**Calculated values of minimum direct gaps for crystals that contain oxygen**

Using PBE in SIESTA 5.4.2, we calculated the minimum direct gaps of 10 crystals that contain oxygen, which the table below summarizes. Prior to these calculations, the structures were relaxed with PBEsol. No calculation enters the mean atomic mass, which is fixed by the chemical formula.

| crystal | mean atomic mass (u) | minimum direct gap (eV) |
|---|---|---|
| Hf2SiGeO8 (Cmmm) | 48.81 | 1.509 |
| Na2HfMoO6 (R3) | 41.64 | 1.780 |
| GaInO3 (Pnma) | 46.51 | 1.812 |
| LaTaSn2O6 (C2/m) | 65.33 | 1.941 |
| ScNb2InO8 (P2) | 39.47 | 3.338 |
| ZrHf3O8 (Pmmm) | 62.89 | 3.464 |
| ScTaO4 (Pnc2) | 48.32 | 3.578 |
| Zr2Hf3O10 (R-3m) | 58.53 | 3.688 |
| ZrHfO4 (P2_1/c) | 55.62 | 3.688 |
| Y2O3 (R-3c) | 45.16 | 4.704 |

The mean atomic mass and the minimum direct gap show no clear relation in this set. Although their mean atomic mass is almost equal, at 48.81 u for Hf2SiGeO8 and 48.32 u for ScTaO4, the two differ clearly in minimum direct gap: 1.509 eV against 3.578 eV. Values of the minimum direct gap lie between 1.509 eV, for Hf2SiGeO8, and 4.704 eV, for Y2O3. Separating the 3 crystals that contain zirconium from the rest gives a mean minimum direct gap of 3.613 eV for this group and 2.666 eV for the remainder.